Calculated values of the minimum direct gaps follow for 18 crystals that contain silicon. The method is PBE+D3, and the program is VASP 6.6.1. Before these calculations, the structures were relaxed with PBE. The mean atomic mass is not a calculated result. It follows from the formula.

| crystal | structure | minimum direct gap (eV) | mean atomic mass (u) |
|---|---|---|---|
| Na4SiO4 | P-1 | 3.3 | 20.4 |
| SiO2 | P3_121 | 6.0 | 20.0 |
| SiGeO4 | P2_1/c | 2.7 | 27.5 |
| ZnSiN2 | R3m | 0.6 | 30.4 |
| Si2GeN4 | P2_1/m | 3.5 | 26.4 |
| SiC | zinc blende | 4.5 | 20.0 |
| MgSiO3 | R-3 | 5.9 | 20.1 |
| SiGeO4 | C2 | 4.4 | 27.5 |
| Si3N4 | P6_3/m | 4.4 | 20.0 |
| SiC | P6_3mc | 3.3 | 20.0 |
| SiO2 | C2 | 5.6 | 20.0 |
| SiO2 | C222_1 | 5.5 | 20.0 |
| Si3Ge3N8 | Pm | 3.0 | 29.6 |
| SiGeO4 | Fmmm | 3.5 | 27.5 |
| SiO2 | P6_322 | 5.5 | 20.0 |
| SnSiO4 | Pmn2_1 | 1.7 | 35.1 |
| SiO2 | P4_12_12 | 5.4 | 20.0 |
| SiCO4 | C222_1 | 6.4 | 17.3 |

In most cases, a crystal whose minimum direct gap is larger has a lower mean atomic mass. MgSiO3 and SiC (zinc blende) run against this tendency. MgSiO3 has the larger minimum direct gap, 5.9 eV against 4.5 eV, but its mean atomic mass, 20.1 u, is higher than the 20.0 u of SiC (zinc blende). Mean minimum direct gap: 2.9 eV for the 4 crystals that contain nitrogen, 4.5 eV for the rest.